Below are 17 films with (010) faces with their ionisation energy and minimum direct gap. The values come from calculations with SCAN, run in VASP. The crystal structures were relaxed beforehand with a different method, PBEsol.

```
crystal           crystal structure              film  ionisation energy (eV)  minimum direct gap (eV)
KIO3(010)                    P2_1/m             9.6 Å                   6.708                      3.7
Sc3AlN4(010)                 P2_1/m             4.6 Å                   3.654                      1.5
GaIn3N4(010)                     Cm             3.4 Å                   5.573                      1.6
Si3Sn(010)                     Fmm2  19.2 Å, H-capped                   4.447                      0.7
MgGeAs2(010)                 Pna2_1             4.2 Å                   5.615                      1.4
Al4AsP3(010)                     Cm             9.8 Å                   5.891                      1.4
GaInN2(010)                      Cm             8.4 Å                   5.694                      1.0
ZnCd2SeS2(010)                 Imm2             6.1 Å                   5.729                      2.0
HfO2(010)                    P2_1/c            10.3 Å                   3.839                      2.2
GeSnO4(010)                  P2_1/c             9.3 Å                   8.553                      2.2
Mg2SeS(010)                    Pmmn            16.0 Å                   5.237                      2.9
TiO2(010)                    P2_1/c             7.3 Å                   6.006                      2.3
AlGa2In2As5(010)                 Cm             4.1 Å                   5.453                      1.8
CaH2(010)                      Pnma             7.1 Å                   4.597                      3.8
YIn2N3(010)                    Immm             9.6 Å                   4.130                      0.7
Na2Zn2S3(010)                P2_1/c             7.1 Å                   5.044                      2.9
GeSnN2(010)                    Ima2             3.8 Å                   5.181                      1.3
```

- Knowing the ionisation energy does not help to predict the minimum direct gap in this set.
- The mean minimum direct gap is 1.2 eV for the crystals that contain nitrogen. There are 5 of them. The mean for all other crystals is 2.3 eV.
- Mg2SeS(010) and GeSnN2(010) are close in ionisation energy (5.237 eV and 5.181 eV). They are far apart in minimum direct gap (2.9 eV and 1.3 eV).